## Band gaps of crystals that contain magnesium

Calculations with HSE06@PBE in GPAW 26.7.0 were carried out for 12 crystals that contain magnesium, and the resulting band gaps are collected in the table. The crystal structures had been relaxed beforehand with r2SCAN+D3(BJ), a different method from the one used here. The mean atomic mass in the table is not a result of the calculations but follows directly from the formula. It cannot be concluded from such calculations that every one of these crystals can be synthesised. Some are known only as hypothetical structures.

```
crystal	structure	mean atomic mass (u)	band gap (eV)
MgSn5O6	Pmm2	59.49	0.526
MgSn3O4	Pmm2	55.55	0.857
MgIn2S4	P6_3mc	54.60	1.484
MgCd2SnO4	Amm2	53.98	1.164
MgZnBrN	R3m	45.90	2.431
MgSnO2	P4mm	43.75	2.319
MgSnO2	P4/nmm	43.75	2.131
Li2MgHgF6	P4/mmm	35.28	1.762
MgAg2F12	P-4m2	31.20	2.650
MgGeO3	P4mm	28.99	3.341
Li2MgCdF6	P4/mmm	26.46	3.989
MgCdH4O4	C2/m	20.47	4.169
```

The largest band gap in the table is found for MgCdH4O4 (4.169 eV), and the smallest band gap for MgSn5O6 (0.526 eV). Where a crystal has a higher mean atomic mass than another, its band gap is in most cases smaller. Exceptions exist, such as MgZnBrN compared with Li2MgHgF6. The mean atomic mass of MgZnBrN (45.90 u) is higher than that of Li2MgHgF6 (35.28 u), but its band gap (2.431 eV) is larger than 1.762 eV.